## Results for crystals that contain silicon: density of states near the Fermi level and Fermi velocity

The table lists density of states near the Fermi level and Fermi velocity for 8 crystals that contain silicon, calculated with optB88-vdW in SIESTA.

| crystal | structure | DOS within 0.2 eV of the Fermi level (states/eV per atom) | mean Fermi velocity (×10⁵ m/s) |
|---|---|---|---|
| MnSi | CsCl type | 1.022 | 3.809 |
| HfVSi2 | Pmmm | 0.718 | 3.883 |
| IrSi2 | fluorite | 0.371 | 7.383 |
| NbVSi2 | Pmmm | 0.658 | 4.827 |
| NiSi2 | fluorite | 0.305 | 7.240 |
| BeSiP2 | P-6m2 | 0.481 | 6.246 |
| VCoSi2 | Pmmm | 0.920 | 2.222 |
| BaAlSi | P-6m2 | 0.544 | 4.431 |

The density of states near the Fermi level tends to fall as the Fermi velocity rises, with some exceptions. MnSi and VCoSi2 run against this: MnSi has the higher Fermi velocity (3.809 ×10⁵ m/s against 2.222 ×10⁵ m/s), yet its density of states near the Fermi level is higher, 1.022 states/eV per atom against 0.920 states/eV per atom. Of the entries, 3 contain vanadium. Their Fermi velocity averages 3.644 ×10⁵ m/s, that of the others 5.822 ×10⁵ m/s. A similar Fermi velocity does not ensure a similar density of states near the Fermi level: MnSi and HfVSi2 have 3.809 ×10⁵ m/s and 3.883 ×10⁵ m/s, yet 1.022 states/eV per atom and 0.718 states/eV per atom.